# Gap between filled and empty levels, maximum shift of a host atom and defect formation energy calculated for point defects in crystals that contain tin

The table below lists the gap between filled and empty levels, maximum shift of a host atom and defect formation energy of 8 point defects in crystals that contain tin, all calculated with PBEsol in VASP 6.6.1.

\begin{tabular}{lrrrrr}
\hline
crystal & crystal structure & defect & gap between filled and empty levels (eV) & max. shift of a host atom (Å) & defect formation energy (eV) \\
\hline
Si14GeSn & P-42m & Ge interstitial, cell of 33 atoms & 0.000 & 0.2 & 3.0 \\
Si7Sn2C & Cm & Si vacancy (site 1 of 7), cell of 29 atoms & 0.000 & 2.3 & 1.5 \\
Si4SnC5 & Cm & Sn interstitial, cell of 31 atoms & 0.000 & 1.2 & 11.7 \\
Si2GeSn & Pmm2 & Ge interstitial, cell of 33 atoms & 0.000 & 0.2 & 2.6 \\
Si3Sn & Cmcm & Si-on-Sn antisite, cell of 32 atoms & 0.206 & 0.2 & 0.3 \\
SnSeS & Imma & Se-on-S antisite, cell of 24 atoms & 0.231 & 0.0 & 0.2 \\
ZrHfSn2O8 & Pm & O vacancy (next to 2 Sn and 1 Zr), cell of 23 atoms & 1.270 & 0.3 & 3.8 \\
SiGe2SnO8 & P2 & O vacancy (site 3 of 4), cell of 23 atoms & 1.820 & 0.5 & 3.6 \\
\hline
\end{tabular}

For the crystals at hand, the maximum shift of a host atom does not follow the gap between filled and empty levels in any recognisable way.

The energies below are for neutral defects, with the pure elements serving as the source and sink of atoms.